**Crystals of space group I-42d that contain oxygen, with computed lattice parameter c and mean nearest-neighbour distance**

For 7 crystals of space group I-42d that contain oxygen, the lattice parameter c and mean nearest-neighbour distance were calculated with HSE06, using VASP 6.6.1, and the results are collected in the following table. No calculation is needed for the mean atomic mass, which is determined by the formula of each crystal.

```
crystal  c (Å)  mean atomic mass (u)  mean nearest-neighbour distance (Å)
SiO2     7.336                 20.03                                1.609
AlAgO2   8.201                 41.71                                1.923
ZnBeO2   7.939                 26.60                                1.740
GeO2     7.586                 34.88                                1.737
Mg2GeO4  6.728                 26.46                                1.815
SnO2     8.293                 50.24                                1.934
Zn2SiO4  6.474                 31.83                                1.732
```

Of the crystals listed, SnO2 has the largest lattice parameter c (8.293 Å), while Zn2SiO4 has the smallest lattice parameter c (6.474 Å). The mean nearest-neighbour distance and the lattice parameter c are seen to rise together in most cases, so that crystals with a larger mean nearest-neighbour distance tend to show a larger lattice parameter c. If Mg2GeO4 is compared with GeO2, the tendency is seen to be reversed. The mean nearest-neighbour distance of Mg2GeO4 (1.815 Å) is larger than that of GeO2 (1.737 Å), whereas its lattice parameter c (6.728 Å) is smaller than that of GeO2 (7.586 Å). The series SiO2 7.336 Å, GeO2 7.586 Å, SnO2 8.293 Å may be considered. A single element is replaced by the next one down its group each time, and the lattice parameter c is found to increase at every step.